# Summary of Fermi velocity and density of states near the Fermi level for crystals of two elements

For 13 crystals of two elements we calculated the Fermi velocity and density of states near the Fermi level with LDA, running FLEUR MaX-R8.1, and the results are summarised below. The geometries used here come from an earlier relaxation with PBEsol. Unlike the other columns, the mean atomic mass comes straight from the formula rather than from the calculations.

```
crystal   structure  mean Fermi velocity (×10⁵ m/s)  mean atomic mass (u)  DOS within 0.2 eV of the Fermi level (states/eV per atom)
Ca2N           R-3m                             4.5                    31                                                        0.3
VFe       CsCl type                             2.6                    53                                                        1.5
PrO2       fluorite                             0.4                    58                                                        2.8
GaCu3    Cu3Au type                            10.9                    65                                                        0.3
ZrNi           Cmcm                             3.1                    75                                                        0.7
NbGa3        I4/mmm                             3.5                    76                                                        0.2
AlMo3    Cu3Au type                             4.4                    79                                                        0.8
Ni3Ir          Pmm2                             1.6                    92                                                        1.9
Co3Au    Cu3Au type                             3.3                    93                                                        1.1
HoSb      rock salt                             0.3                   143                                                        8.8
IrRu         P4/mmm                             7.0                   147                                                        0.9
Ta2Nb         P-3m1                             3.9                   152                                                        1.3
TaW            R-3m                             5.1                   182                                                        1.1
```

The highest density of states near the Fermi level belongs to HoSb (8.8 states/eV per atom), the lowest density of states near the Fermi level to NbGa3 (0.2 states/eV per atom). In most cases a crystal with a higher Fermi velocity has a lower density of states near the Fermi level.

The tendency does not hold for IrRu against NbGa3: the Fermi velocity is higher for IrRu (7.0 ×10⁵ m/s against 3.5 ×10⁵ m/s), whereas its density of states near the Fermi level is higher (0.9 states/eV per atom against 0.2 states/eV per atom). TaW and ZrNi are a further exception: TaW has the higher Fermi velocity (5.1 ×10⁵ m/s against 3.1 ×10⁵ m/s), yet its density of states near the Fermi level is higher (1.1 states/eV per atom against 0.7 states/eV per atom).